Results: mean nearest-neighbour distance, band gap, density of states near the Fermi level and formation energy of crystals that contain scandium

Listed below are 13 crystals that contain scandium and their mean nearest-neighbour distance, band gap, density of states near the Fermi level and formation energy, each computed in VASP with PBEsol.

| crystal | structure | mean nearest-neighbour distance (Å) | band gap (eV) | DOS within 0.2 eV of the Fermi level (states/eV per atom) | formation energy (eV/atom) |
|---|---|---|---|---|---|
| ScTa | P-3m1 | 2.99 | 0.00 | 1.22 | 0.2202 |
| Sc2Hf3C4N | R3m | 2.28 | 0.00 | 0.27 | −1.0522 |
| ScInO3 | cubic perovskite | 2.17 | 0.00 | 0.52 | −1.8536 |
| LuScTe2 | R-3m | 2.93 | 0.00 | 0.66 | −1.1332 |
| La2Sc2SiSn | I4mm | 3.01 | 0.00 | 1.37 | −0.6490 |
| RbScRu2O6 | I-42m | 2.04 | 0.00 | 0.60 | −1.6066 |
| BaSc2FeO6 | R-3 | 2.00 | 0.00 | 0.54 | −2.6111 |
| YMgScOs | F-43m | 2.95 | 0.00 | 0.68 | −0.1652 |
| ScAlGa2O6 | P4/mmm | 1.99 | 0.00 | 0.61 | −1.5717 |
| NaSc2HgTe4 | P4/mmm | 2.97 | 0.00 | 0.32 | −0.8159 |
| Sc2InCo | P4/mmm | 2.79 | 0.00 | 0.51 | −0.4407 |
| CaScSi | P4/nmm | 2.87 | 0.00 | 1.16 | −0.5290 |
| SrSc2NbO6 | R32 | 2.00 | 0.00 | 0.49 | −2.9827 |

A broad positive relation between mean nearest-neighbour distance and formation energy is observed: a larger mean nearest-neighbour distance mostly goes with a higher formation energy. This does not hold for La2Sc2SiSn compared with YMgScOs. With a larger mean nearest-neighbour distance, 3.01 Å versus 2.95 Å, La2Sc2SiSn nonetheless has a lower formation energy, −0.6490 eV/atom versus −0.1652 eV/atom.

The mean nearest-neighbour distances range from 1.99 Å for ScAlGa2O6 to 3.01 Å for La2Sc2SiSn. For ScAlGa2O6 and SrSc2NbO6, the mean nearest-neighbour distances agree closely (1.99 Å and 2.00 Å), while the formation energy is −1.5717 eV/atom for the first and −2.9827 eV/atom for the second.